Computed band gap, density and lattice parameter a of crystals with the zinc-blende structure

For 14 crystals with the zinc-blende structure, the table reports the band gap, density and lattice parameter a. These are calculated values: SIESTA was used with revPBE throughout. The mean atomic mass depends only on the formula and is listed for reference, not as a calculated result.

```
crystal  mean atomic mass (u)  band gap (eV)  density (g/cm³)  a (Å)
ZnSe                     72.2           1.24              4.8   5.85
TaGe                    126.8           0.00              8.3   5.88
BeTe                     68.3           2.48              5.0   5.67
TaC                      96.5           0.00             11.3   4.85
ZnO                      40.7           0.92              5.4   4.65
AlP                      29.0           1.72              2.3   5.53
BeSe                     44.0           3.16              4.2   5.19
TiN                      30.9           0.00              4.2   4.62
NbN                      53.5           0.00              6.5   4.79
InAs                     94.9           0.00              5.1   6.27
InP                      72.9           0.45              4.4   6.02
NiAs                     66.8           0.00              5.8   5.34
BP                       20.9           1.39              2.9   4.59
SiC                      20.0           1.43              3.1   4.40
```

In most cases, a crystal whose density is higher has a band gap that is smaller, although there are exceptions. Compare ZnO with TiN. Although ZnO has the higher density (5.4 g/cm³, against 4.2 g/cm³ for TiN), its band gap of 0.92 eV is larger than the 0.00 eV of TiN.